### The band gap, mean nearest-neighbour distance, formation energy and effective hole mass of crystals that contain selenium compared

The band gap, mean nearest-neighbour distance, formation energy and effective hole mass of 11 crystals that contain selenium were calculated with r2SCAN+rVV10 in VASP 6.6.1, and the results are collected in the following table.

\begin{tabular}{lrrrrr}
\hline
crystal & structure & band gap (eV) & mean nearest-neighbour distance (Å) & formation energy (eV/atom) & hole mass (mₑ) \\
\hline
Mo4Te7Se & Cm & 0.807 & 2.6768 & -0.350 & 1.6 \\
Ge4Se3S & Cm & 1.088 & 2.4906 & -0.240 & 1.2 \\
WMo3Se8 & Pmm2 & 0.998 & 2.5307 & -0.716 & 0.9 \\
W3MoSe8 & P-6m2 & 1.041 & 2.5335 & -0.643 & 0.9 \\
WMoSe2S2 & Pm & 0.999 & 2.4479 & -0.842 & 0.8 \\
CdPbTeSe & P3m1 & 0.905 & 2.7699 & -0.437 & 0.5 \\
HgPbSe2 & Cm & 0.801 & 2.6821 & -0.310 & 0.5 \\
ZrSn2Se3S3 & Cm & 0.624 & 2.6042 & -0.864 & 0.4 \\
Sn4TeSeS2 & Pm & 0.488 & 2.6816 & -0.442 & 0.4 \\
Pb4TeSe2S & Pm & 0.523 & 2.9489 & -0.605 & 0.2 \\
MgPbSe2 & Cm & 0.916 & 2.6578 & -0.855 & 0.2 \\
\hline
\end{tabular}

Broadly speaking, the crystals with a larger mean nearest-neighbour distance are those with a smaller band gap, though the link is a tendency rather than a rule. One exception is CdPbTeSe compared with ZrSn2Se3S3. Its mean nearest-neighbour distance of 2.7699 Å exceeds the 2.6042 Å of ZrSn2Se3S3, while its band gap of 0.905 eV is larger than the 0.624 eV of ZrSn2Se3S3. Compare Mo4Te7Se and Sn4TeSeS2. Their mean nearest-neighbour distance is almost equal (2.6768 Å and 2.6816 Å), while the band gap is 0.807 eV for the first and 0.488 eV for the second. If we split the table, the 3 crystals that contain tungsten come to a mean band gap of 1.013 eV, and the remaining ones to 0.769 eV. Of all the crystals in the table, Ge4Se3S has the largest band gap, 1.088 eV, and Sn4TeSeS2 the smallest, 0.488 eV.